We use the unnamed code to calculate, with r2SCAN, the density, mean nearest-neighbour distance and density of states near the Fermi level of 10 crystals that contain zirconium. The table collects the results. The column of mean atomic mass needs no calculation. We read it off the formula.

\begin{tabular}{lrrrr}
\hline
crystal & mean atomic mass (u) & density (g/cm³) & mean nearest-neighbour distance (Å) & DOS within 0.2 eV of the Fermi level (states/eV per atom) \\
\hline
Zr2Ta2ReW (C2/m) & 152 & 13.292 & 2.83 & 0.575 \\
Zr3Ti3SiGe2 (P-62m) & 66 & 6.071 & 2.68 & 0.562 \\
ZrTaSi (Ima2) & 100 & 9.483 & 2.67 & 0.512 \\
Zr3HfN4 (I4/mmm) & 64 & 8.835 & 2.27 & 0.305 \\
Zr3NbN4 (Cmmm) & 53 & 7.491 & 2.27 & 0.380 \\
ZrNbN2 (P4/mmm) & 53 & 7.738 & 2.25 & 0.440 \\
ZrTa3C4 (Cmmm) & 85 & 12.290 & 2.24 & 0.283 \\
Zr2Pt3Ir3B2 (P4mm) & 137 & 15.248 & 2.22 & 0.376 \\
ZrTi3N4 (P-6m2) & 36 & 5.958 & 2.15 & 0.330 \\
ZrTi3NbN5 (I4mm) & 40 & 6.397 & 2.11 & 0.384 \\
\hline
\end{tabular}

Zr2Pt3Ir3B2 has the highest density in the table, 15.248 g/cm³, and ZrTi3N4 has the lowest density, 5.958 g/cm³. On the whole, the crystals with the higher mean atomic mass also have the higher density. Compare Zr3Ti3SiGe2 and ZrNbN2. The mean atomic mass of Zr3Ti3SiGe2 is higher, 66 u against 53 u, but its density is lower: 6.071 g/cm³ against 7.738 g/cm³. Density divides the mean atomic mass by the volume per atom. For Zr3Ti3SiGe2 the volume is 17.949 Å³, for ZrNbN2 it is 11.381 Å³. This larger volume is why Zr3Ti3SiGe2 is the less dense of the two, even with its heavier atoms. The mean density comes to 6.142 g/cm³ for the 3 crystals that contain titanium, against 10.625 g/cm³ for the rest.